**Calculated Debye temperature and lattice parameter a for crystals of space group P6_3/mmc that contain carbon**

Using the unnamed code at the r2SCAN level, we computed the Debye temperature and lattice parameter a of 9 crystals of space group P6_3/mmc that contain carbon. The table collects these results. Mind that the mean atomic mass was not calculated in the same sense as the other columns: it is fixed by the chemical formula.

```
crystal	mean atomic mass (u)	elastic Debye temperature (K)	a (Å)
Ti3AlC2	32.4	803.4	3.069
Ti3SiC2	32.6	827.4	3.067
V4SiC3	33.5	819.5	2.926
Al2GeC	34.7	579.5	3.084
Zr2AlC	55.4	547.8	3.318
Zr2RuC	73.9	426.9	3.258
Zr2InC	77.3	447.3	3.363
Hf3AlC2	97.7	464.1	3.281
Ta4SiC3	98.5	486.3	3.183
```

Compare the Debye temperature with the lattice parameter a: where the first is higher, the second is usually smaller. Compare Zr2AlC with Zr2RuC. Although Zr2AlC has the higher Debye temperature of the two (547.8 K against 426.9 K), its lattice parameter a of 3.318 Å is larger than the 3.258 Å of Zr2RuC. Split the table into the 3 crystals that contain zirconium and the rest. The mean Debye temperature is 474.0 K in the first group and 663.4 K in the second.